**A look at maximum atomic spin moment and maximum gap near the Fermi level in point defects in crystals that contain oxygen**

Here 6 point defects in crystals that contain oxygen are set side by side by their maximum atomic spin moment and maximum gap near the Fermi level. Every value was computed with vdW-DF-cx using SIESTA 5.4.2. The crystal structures used here had previously been brought to equilibrium with PBE.

| crystal | crystal structure | defect | max. spin moment of an atom (μB) | max. gap near the Fermi level (eV) |
|---|---|---|---|---|
| BiFeO3 | R3c | Mn-doped, cell of 30 atoms | 3.75 | 0.426 |
| Hf2VAlO8 | I-4 | V-on-Hf antisite (site 1 of 2), cell of 24 atoms | 0.82 | 1.277 |
| CaPtO3 | Cmcm | Ca-on-Pt antisite, cell of 30 atoms | 0.26 | 0.847 |
| BaSrO2 | P4/mmm | Cs-doped, cell of 32 atoms | 0.16 | 2.245 |
| Al3GaO6 | R3 | Zn-doped, cell of 40 atoms | 0.10 | 4.097 |
| Cs3ScV2O8 | P-3m1 | Cs vacancy (12-fold site), cell of 27 atoms | 0.10 | 3.073 |

In most cases, the crystals with the larger maximum atomic spin moment turn out to be the ones with the smaller maximum gap near the Fermi level. The trend does not always hold. The V-on-Hf antisite in Hf2VAlO8 has a larger maximum atomic spin moment than the Ca-on-Pt antisite in CaPtO3 (0.82 μB against 0.26 μB), yet its maximum gap near the Fermi level is larger: 1.277 eV compared with 0.847 eV.